### Computed band gap and effective hole mass for crystals of space group Cm

The 14 crystals of space group Cm in the table were treated with revPBE in GPAW 26.7.0, and their band gap and effective hole mass are given as calculated. Geometries come from a separate, earlier relaxation with PBEsol. The mean atomic mass is independent of the calculations, being determined by the formula.

| crystal | mean atomic mass (u) | band gap (eV) | hole mass (mₑ) |
|---|---|---|---|
| ZrTi3S7O | 40 | 0.48 | 1.298 |
| Zn3Cd3Te5Se | 104 | 0.53 | 0.181 |
| Cd6TeSe4S | 96 | 0.58 | 0.249 |
| Ga4In2As3P3 | 69 | 0.68 | 0.150 |
| CsRb3Se6 | 86 | 0.79 | 1.627 |
| Al2GaIn3N6 | 46 | 0.83 | 0.359 |
| Ga5InAs3P3 | 65 | 0.83 | 0.177 |
| Ga5As3P2 | 64 | 1.13 | 0.147 |
| Ga7As3P4 | 60 | 1.37 | 0.173 |
| Ge2SnC3 | 50 | 1.41 | 0.321 |
| Al3Ga2AsP4 | 42 | 1.62 | 0.280 |
| ZrTi3SO7 | 32 | 1.79 | 2.104 |
| YAlGaN3 | 38 | 2.47 | 1.276 |
| Al2GaInO6 | 33 | 2.96 | 3.583 |

The band gap ranges from 0.48 eV for ZrTi3S7O to 2.96 eV for Al2GaInO6. The mean atomic mass broadly decreases as the band gap increases across the table. Ga5InAs3P3 is an exception: its band gap is larger than that of ZrTi3S7O (0.83 eV against 0.48 eV), yet its mean atomic mass is higher (65 u against 40 u). Averaged over the 4 crystals that contain aluminium, the band gap is 1.97 eV, against 0.96 eV for the rest.

Some of the crystals considered exist only on paper, and calculations of this kind cannot show whether all of them can be made.